Computed band gaps across crystals that contain indium

Calculated band gaps for 14 crystals that contain indium (LDA (VWN), FLEUR MaX-R8.1). Structures were relaxed beforehand with PBEsol. Mean atomic masses were taken from the formulae and are not outputs of the runs.

\begin{tabular}{lrr}
\hline
crystal & band gap (eV) & mean atomic mass (u) \\
\hline
InSb (P4/nmm) & 0.00 & 118 \\
InCd (P4/nmm) & 0.00 & 114 \\
ScGa2InO6 (R3) & 2.76 & 40 \\
Sc2AlInN4 (P4/mmm) & 0.75 & 36 \\
Sc3In2N5 (C2/m) & 1.12 & 43 \\
InGaZnO4 (R3m) & 1.19 & 45 \\
In3BiO6 (R3) & 1.73 & 65 \\
InS (Pnnm) & 0.74 & 73 \\
In2ICl (C2/m) & 1.00 & 98 \\
InBN2 (R3m) & 0.88 & 38 \\
InAs (rock salt) & 0.00 & 95 \\
InCuAu (P6\_3/mmc) & 0.00 & 125 \\
In3Cu2Au (P-3m1) & 0.00 & 111 \\
In2O3 (Pbcn) & 0.88 & 56 \\
\hline
\end{tabular}

In crystals whose band gap is larger, the mean atomic mass is mostly lower. Compare In3BiO6 with Sc2AlInN4: In3BiO6 has the larger band gap (1.73 eV against 0.75 eV) but the higher mean atomic mass (65 u against 36 u).

LDA (VWN) tends to give band gaps below the measured values. Caution: some of these crystals exist only on paper, and the calculations cannot tell which of them can be made.